## Calculated change in volume per atom, distance to the site's neighbours and maximum gap near the Fermi level of copper-doped crystals

Below are 9 copper-doped crystals with their change in volume per atom, distance to the site's neighbours and maximum gap near the Fermi level, as calculated in the unnamed code with PBEsol.

<table>
<tr><th>crystal</th><th>crystal structure</th><th>defect</th><th>change in volume (%)</th><th>mean distance to neighbours (Å)</th><th>max. gap near the Fermi level (eV)</th></tr>
<tr><td>Nb2O5</td><td>C2/c</td><td>Cu-doped, cell of 42 atoms</td><td>-0.5</td><td>1.97</td><td>1.790</td></tr>
<tr><td>ZnGa2O4</td><td>spinel</td><td>Cu-doped, cell of 28 atoms</td><td>0.0</td><td>1.97</td><td>1.421</td></tr>
<tr><td>MgZnO2</td><td>Pmc2_1</td><td>Cu-doped, cell of 32 atoms</td><td>-0.1</td><td>1.98</td><td>1.112</td></tr>
<tr><td>ZnCdSeS</td><td>Pmm2</td><td>Cu-doped, +0.75% biaxial strain in the (100) plane, cell of 32 atoms</td><td>-0.6</td><td>2.35</td><td>0.709</td></tr>
<tr><td>Zn3CdSe2S2</td><td>Cm</td><td>Cu-doped, +2.4% biaxial strain in the (11-20) plane, cell of 32 atoms</td><td>-1.0</td><td>2.40</td><td>0.683</td></tr>
<tr><td>ZnCd3Te2S2</td><td>Cmm2</td><td>Cu-doped, cell of 32 atoms</td><td>-1.0</td><td>2.43</td><td>0.427</td></tr>
<tr><td>ZnCd5Te5S</td><td>P3m1</td><td>Cu-doped, cell of 36 atoms</td><td>-2.2</td><td>2.47</td><td>0.397</td></tr>
<tr><td>NiO</td><td>R-3m</td><td>Cu-doped, cell of 28 atoms</td><td>0.3</td><td>2.12</td><td>0.259</td></tr>
<tr><td>CdHgS2</td><td>Pna2_1</td><td>Cu-doped, cell of 32 atoms</td><td>-2.6</td><td>2.28</td><td>0.250</td></tr>
</table>

There is a rough trend that the distance to the site's neighbours is smaller where the change in volume per atom is larger. Cu-doped ZnCd3Te2S2 and Cu-doped CdHgS2 do not follow this. The change in volume per atom of Cu-doped ZnCd3Te2S2 is larger (-1.0 % versus -2.6 %), but its distance to the site's neighbours of 2.43 Å is larger than the 2.28 Å of Cu-doped CdHgS2.

The mean change in volume per atom is -1.5 % for the 5 crystals that contain sulfur and -0.1 % for all other crystals in the table. The largest change in volume per atom in the table belongs to Cu-doped NiO (0.3 %), the smallest change in volume per atom to Cu-doped CdHgS2 (-2.6 %).